**Crystals of the CsCl type: shear modulus and entropy at 298 K**

For 13 crystals of the CsCl type, the shear modulus and entropy at 298 K given below were obtained from LDA calculations carried out in VASP 6.6.1.

```
crystal	shear modulus (GPa)	entropy at 298 K (J/(K·mol of atoms))
AlRh	103.22	24.70
AlIr	102.30	27.06
VMo	81.67	26.32
YAg	33.26	46.87
CaPd	20.69	41.16
AlRu	119.84	25.09
VCr	65.37	23.41
MgHg	15.62	44.71
CaHg	25.66	46.83
YRh	38.19	38.65
CaTl	24.02	47.04
BePd	75.02	23.65
AlCo	123.32	20.72
```

- Entropy at 298 K and shear modulus are negatively correlated in this set: crystals whose entropy at 298 K is higher mostly have a lower shear modulus.
- AlIr and VCr run counter to this tendency. With 27.06 J/(K·mol of atoms), AlIr has a higher entropy at 298 K than VCr with 23.41 J/(K·mol of atoms), but a higher shear modulus: 102.30 GPa compared with 65.37 GPa.
- In the series AlCo 20.72 J/(K·mol of atoms), AlRh 24.70 J/(K·mol of atoms), AlIr 27.06 J/(K·mol of atoms), in which a single element is replaced by those below it in the same group, the entropy at 298 K increases at every step.
- The highest entropy at 298 K in the table belongs to CaTl (47.04 J/(K·mol of atoms)), the lowest entropy at 298 K to AlCo (20.72 J/(K·mol of atoms)).